The table below lists the mean nearest-neighbour distance and density of 10 crystals of space group C2/c, as calculated with SevenNet-l3i5 in SevenNet. The mean atomic mass is given for reference. It is determined by the formula rather than by the calculations.

\begin{tabular}{lrrr}
\hline
crystal & mean nearest-neighbour distance (Å) & mean atomic mass (u) & density (g/cm³) \\
\hline
SbAsO5 & 1.79 & 39.5 & 4.686 \\
YTaO4 & 1.98 & 55.6 & 7.310 \\
YTaS4 & 2.44 & 66.3 & 5.002 \\
YTaSe4 & 2.57 & 97.6 & 6.381 \\
Ca2In2O5 & 2.17 & 43.3 & 5.067 \\
Ge2SnO6 & 1.79 & 40.0 & 4.787 \\
Zr2CN & 2.33 & 52.1 & 6.784 \\
BaS2 & 2.48 & 67.2 & 3.665 \\
CsGaS2 & 2.66 & 66.7 & 3.341 \\
FeAs4 & 2.34 & 71.1 & 6.329 \\
\hline
\end{tabular}

The mean nearest-neighbour distance increases steadily along YTaO4 1.98 Å, YTaS4 2.44 Å, YTaSe4 2.57 Å, where one element is replaced by the next one down its group. In most cases, the crystals whose mean nearest-neighbour distance is larger are also those whose mean atomic mass is higher. Consider, as a counterexample, CsGaS2 and FeAs4. The mean nearest-neighbour distance is 2.66 Å for CsGaS2 and 2.34 Å for FeAs4, whereas the mean atomic mass is 66.7 u and 71.1 u, so the mean atomic mass of CsGaS2 is lower despite its larger mean nearest-neighbour distance.